### Mean nearest-neighbour distance and density of states near the Fermi level in crystals that contain vanadium, calculated values

For 9 crystals that contain vanadium, the table gives the mean nearest-neighbour distance and density of states near the Fermi level as calculated with PBEsol using CP2K 2026.2.

| crystal | mean nearest-neighbour distance (Å) | DOS within 0.2 eV of the Fermi level (states/eV per atom) |
|---|---|---|
| NbVMo2 (F-43m) | 2.7123 | 0.70 |
| TiVSi2 (Pmmm) | 2.5383 | 0.68 |
| VWN (P4/nmm) | 2.0942 | 0.44 |
| ZrTaV2N4 (R-3m) | 2.1167 | 0.55 |
| HfVSi4 (Amm2) | 2.5092 | 0.58 |
| V3W (Fm-3m) | 2.6055 | 1.34 |
| NbVC2 (P-6m2) | 2.0702 | 0.58 |
| HfVO4 (R-3m) | 2.0642 | 0.47 |
| VNi2Si (Heusler) | 2.4463 | 0.83 |

The highest density of states near the Fermi level is found for V3W and the lowest for VWN, with 1.34 states/eV per atom and 0.44 states/eV per atom. Where the mean nearest-neighbour distance is larger, the density of states near the Fermi level is usually higher as well. Compared with VNi2Si, TiVSi2 has the larger mean nearest-neighbour distance (2.5383 Å against 2.4463 Å) and still the lower density of states near the Fermi level (0.68 states/eV per atom against 0.83 states/eV per atom).